Electron affinity and ionisation energy, calculated for films that contain indium

Using PBE in GPAW 26.7.0, the electron affinity and ionisation energy were calculated for 11 films that contain indium, and the results are tabulated below. Each structure had first been relaxed with PBEsol.

```
crystal            crystal structure                    film  electron affinity (eV)  ionisation energy (eV)
ScGa2InO6(10-10)               P-3m1                   5.7 Å                     4.6                    6.77
In2O3(0001)                     R-3c                   4.8 Å                     4.4                    5.67
AlGa2In3P6(100)                   C2                   6.0 Å                     4.7                    5.39
AlInAsP(010)                      Pm                  10.2 Å                     4.3                    5.14
InAuTe2(11-20)                   R3m                   4.5 Å                     3.7                    5.10
GaInAsP(010)                      Cm                  10.2 Å                     4.0                    4.99
Ga2InAs2P(100)                 I-4m2                   4.0 Å                     3.8                    4.97
InTlSe2(101)                  I4/mcm                   7.8 Å                     3.6                    4.90
GaInSbN(11-20)                  P3m1                   7.7 Å                     4.2                    4.40
Ga2InBiSb2(11-20)               P3m1                   8.9 Å                     3.7                    4.22
ScInN2(110)                        –  9 Å, Sc at the surface                     3.6                    3.77
```

On the whole, the electron affinity rises with the ionisation energy. Compare InAuTe2(11-20) with GaInSbN(11-20): the ionisation energy is 5.10 eV against 4.40 eV, so higher for InAuTe2(11-20), while the electron affinity of InAuTe2(11-20) is smaller, 3.7 eV against 4.2 eV. Another exception is InTlSe2(101). Although it has a higher ionisation energy than Ga2InBiSb2(11-20) (4.90 eV compared with 4.22 eV), its electron affinity of 3.6 eV is smaller than the 3.7 eV found for Ga2InBiSb2(11-20).